# Computed values of minimum direct gaps for crystals of three elements

Listed below are 12 crystals of three elements with their minimum direct gaps, as computed with HSEsol in VASP. Before these calculations, the structures had been relaxed with PBEsol. Unlike the other columns, the mean atomic mass is obtained directly from the formula and not from the calculations.

```
crystal           minimum direct gap (eV)  mean atomic mass (u)
HfSi5Ge6 (P3m1)                      0.99                    63
AlIn3As4 (P3m1)                      0.81                    84
SiPbC2 (P3m1)                        1.22                    65
SnSO (P2_13)                         1.11                    56
In3As2P (C222_1)                     0.69                    88
InAlN2 (P4/mmm)                      3.58                    42
HfSi3C4 (P3m1)                       1.59                    39
CdTiO3 (Pnma)                        3.67                    42
HfTi3O8 (Cm)                         4.52                    38
Zn2TeSe (P-4m2)                      1.87                    84
Hf3Si3N8 (P-6)                       3.39                    52
Sc2AlN3 (P-3m1)                      2.98                    26
```

Of the crystals listed, HfTi3O8 has the largest minimum direct gap (4.52 eV) and In3As2P the smallest (0.69 eV). In general, the mean atomic mass is lower where the minimum direct gap is larger. Contrary to this tendency, the mean atomic mass of CdTiO3 (42 u) is higher than that of Sc2AlN3 (26 u), even though the minimum direct gap of CdTiO3 (3.67 eV) is larger than that of Sc2AlN3 (2.98 eV). Another exception concerns Zn2TeSe and SnSO. The minimum direct gap of Zn2TeSe, 1.87 eV, is larger than that of SnSO, 1.11 eV, yet the mean atomic mass of Zn2TeSe, 84 u, is higher than that of SnSO, 56 u. For the 3 crystals that contain nitrogen, the minimum direct gap averages 3.32 eV. The remaining crystals average 1.83 eV.